Consider the following 20 films with (100) faces that contain oxygen. Their surface energy and mean nearest-neighbour distance were calculated using MACE at the MACE-MPA-0 level, and the results are given in the table.

```
crystal,crystal structure,film,surface energy (J/m²),mean nearest-neighbour distance (Å)
AlGaO3(100),C2/m,5.8 Å,0.58,1.8530
SrCu2O3(100),Cmmm,5.9 Å,0.78,2.0068
SnO2(100),rutile,12.1 Å,1.14,2.0628
Zn3SO2(100),Imm2,5.2 Å,0.61,1.9877
Sr4Sb2O(100),I4/mmm,4.9 Å,0.56,2.7888
MgSiO3(100),C2/m,12.6 Å,0.20,1.7219
CaLaAlO4(100),I4mm,9.3 Å,1.28,2.0453
Ba2Cu2O3(100),C2/m,19.4 Å,0.54,2.0114
TiO2(100),P4_2/mnm,11.6 Å,0.60,1.8893
SiO2(100),P4_12_12,10.2 Å,1.79,1.5872
HfTiO4(100),C2/m,15.0 Å,1.09,1.9838
Mg5ZnO6(100),C2/m,12.7 Å,0.71,2.1229
PbO2(100),Pbcn,10.1 Å,0.86,2.1470
LaScO3(100),Pnma,5.8 Å,1.01,2.0866
Sr2HfTiO6(100),I4/m,8.4 Å,1.07,2.0627
SiGeSn2O8(100),Cmm2,9.6 Å,1.00,1.8660
MgZn5O6(100),C2,4.8 Å,0.99,1.9173
Ba2CuO3(100),Immm,5.6 Å,1.20,2.1637
YClO(100),P4/nmm,9.8 Å,0.71,2.4144
HfO2(100),P4_2/nmc,3.6 Å,0.90,1.9869
```

At one end of the range of surface energies stands SiO2(100), with 1.79 J/m². At the other end is MgSiO3(100), with 0.20 J/m². Setting the surface energy against the mean nearest-neighbour distance, we find no consistent pattern in these crystals.